### Lattice parameter a and elastic constant C12 in crystals with the cubic perovskite structure

The table holds calculated lattice parameter a and elastic constant C12. It covers 14 crystals with the cubic perovskite structure. The calculations used MACE-MPA-0+D3(BJ) in MACE.

| crystal | a (Å) | C12 (GPa) |
|---|---|---|
| BaTiO3 | 4.01 | 118 |
| SrZrO3 | 4.17 | 77 |
| SrTiO3 | 3.92 | 104 |
| MgTiO3 | 3.82 | 95 |
| GaBiO3 | 3.88 | 146 |
| SrSnO3 | 4.08 | 75 |
| CaZrO3 | 4.14 | 79 |
| PbZrO3 | 4.18 | 93 |
| TlPbI3 | 6.20 | 7 |
| RbPbI3 | 6.30 | 6 |
| BaSnO3 | 4.16 | 79 |
| LaGaO3 | 3.89 | 133 |
| CaTiO3 | 3.86 | 104 |
| CsZnCl3 | 4.99 | 29 |

The highest elastic constant C12 belongs to GaBiO3, at 146 GPa. The lowest elastic constant C12 belongs to RbPbI3, at 6 GPa. The lattice parameter a and the elastic constant C12 tend to move in opposite directions. A larger lattice parameter a usually comes with a lower elastic constant C12. Compare PbZrO3 and SrSnO3. The lattice parameter a of PbZrO3 is larger: 4.18 Å against 4.08 Å. But its elastic constant C12 is higher: 93 GPa against 75 GPa. Likewise, the lattice parameter a of BaTiO3, 4.01 Å, is larger than that of MgTiO3, 3.82 Å. The elastic constant C12 of BaTiO3 is higher, however: 118 GPa compared with 95 GPa. The mean elastic constant C12 is 100 GPa for the 11 crystals that contain oxygen, and 14 GPa for the rest.